Crystals of space group P4/mmm: calculated volume per atom, c-axis phonon-limited resistivity at 300 K and basal-plane product of resistivity and mean free path

The following table gives calculated volume per atom, c-axis phonon-limited resistivity at 300 K and basal-plane product of resistivity and mean free path for 9 crystals of space group P4/mmm. The calculations used r2SCAN and were carried out in the unnamed plane-wave code. The mean atomic mass is listed for reference only. It is taken from the formula and was not calculated.

<table>
<tr><th>crystal</th><th>mean atomic mass (u)</th><th>volume per atom (Å³)</th><th>c-axis phonon-limited resistivity at 300 K (μΩ cm)</th><th>basal-plane product of resistivity and mean free path (×10⁻¹⁶ Ω m²)</th></tr>
<tr><td>AlGaCo2</td><td>53.6</td><td>11.37</td><td>6.04</td><td>16.212</td></tr>
<tr><td>Ti2GaMo</td><td>65.4</td><td>15.74</td><td>36.06</td><td>10.769</td></tr>
<tr><td>Ta2VMo3</td><td>116.8</td><td>15.88</td><td>7.07</td><td>6.582</td></tr>
<tr><td>Ti3Ru2W</td><td>88.3</td><td>14.90</td><td>14.61</td><td>8.242</td></tr>
<tr><td>NbMo5</td><td>95.4</td><td>15.99</td><td>5.88</td><td>7.401</td></tr>
<tr><td>NbMo2</td><td>94.9</td><td>16.33</td><td>5.49</td><td>7.278</td></tr>
<tr><td>Al2CoRu</td><td>53.5</td><td>12.35</td><td>5.58</td><td>9.412</td></tr>
<tr><td>TiAl3Ni2</td><td>41.0</td><td>13.15</td><td>16.74</td><td>10.046</td></tr>
<tr><td>AlNi2Cu</td><td>52.0</td><td>11.20</td><td>6.32</td><td>23.115</td></tr>
</table>

The table shows an inverse tendency between basal-plane product of resistivity and mean free path and volume per atom. A larger basal-plane product of resistivity and mean free path mostly comes with a smaller volume per atom. A counterexample: Ti2GaMo (basal-plane product of resistivity and mean free path 10.769 ×10⁻¹⁶ Ω m², volume per atom 15.74 Å³) and Al2CoRu (basal-plane product of resistivity and mean free path 9.412 ×10⁻¹⁶ Ω m², volume per atom 12.35 Å³). The basal-plane product of resistivity and mean free path of Ti2GaMo is larger, yet its volume per atom is larger.